Band gap and electron affinity of sheets that contain sulfur

Below, 7 sheets that contain sulfur are listed together with their band gap and electron affinity. All values were obtained from calculations with LDA in GPAW. The geometries were taken from an earlier relaxation with r2SCAN+D3(BJ).

| crystal | form | band gap (eV) | electron affinity (eV) |
|---|---|---|---|
| ZnPS3 | 2 layers | 2.0 | 4.227 |
| As2S3 | 2 layers | 1.9 | 4.114 |
| GaS | 4 layers | 1.7 | 4.035 |
| Pt2SnSe4S2 | 2 layers | 1.2 | 4.761 |
| WS3 | 3 layers | 1.1 | 4.908 |
| SrBiS2F | single layer | 0.7 | 4.678 |
| Bi2S3 | 3 layers | 0.6 | 5.656 |

Crystals with a larger band gap tend to have a smaller electron affinity. An exception is formed by ZnPS3 and GaS: ZnPS3 has the larger band gap (2.0 eV against 1.7 eV), yet its electron affinity is larger (4.227 eV against 4.035 eV). Among the crystals listed, ZnPS3 has the largest band gap, at 2.0 eV, and Bi2S3 the smallest, at 0.6 eV.